# Crystals that contain cobalt: mean nearest-neighbour distance and maximum atomic spin moment

Each row gives the mean nearest-neighbour distance and maximum atomic spin moment of one of 12 crystals that contain cobalt, as calculated with PBE in VASP 6.6.1.

```
crystal                 mean nearest-neighbour distance (Å)  max. spin moment of an atom (μB)
KIn9Co2 (P6/mmm)                                      2.821                               0.0
InCo2Ni (I4/mmm)                                      2.620                               1.5
MnFe2CoNi2Pt2 (C2/m)                                  2.614                               3.2
TiAl2Co (R-3m)                                        2.570                               0.8
CoPtAsI (P3m1)                                        2.533                               0.4
Ba2Ti2Co2As4O (I4/mmm)                                2.510                               0.5
Co2Pd (CdI2 type)                                     2.495                               1.8
Fe2CoNi3 (C2)                                         2.478                               2.7
CoNi3Cu8 (Pm-3m)                                      2.381                               1.6
Al3Co4Si (R3)                                         2.340                               0.4
Co3IrSi4 (Pm)                                         2.304                               0.3
Co2TeO (C2/m)                                         2.201                               1.8
```

The largest mean nearest-neighbour distance in the table belongs to KIn9Co2 (2.821 Å), the smallest to Co2TeO (2.201 Å). Here mean nearest-neighbour distance and maximum atomic spin moment vary without a clear connection. Compare InCo2Ni and MnFe2CoNi2Pt2: mean nearest-neighbour distance 2.620 Å and 2.614 Å, maximum atomic spin moment 1.5 μB and 3.2 μB. Similar in one, clearly apart in the other.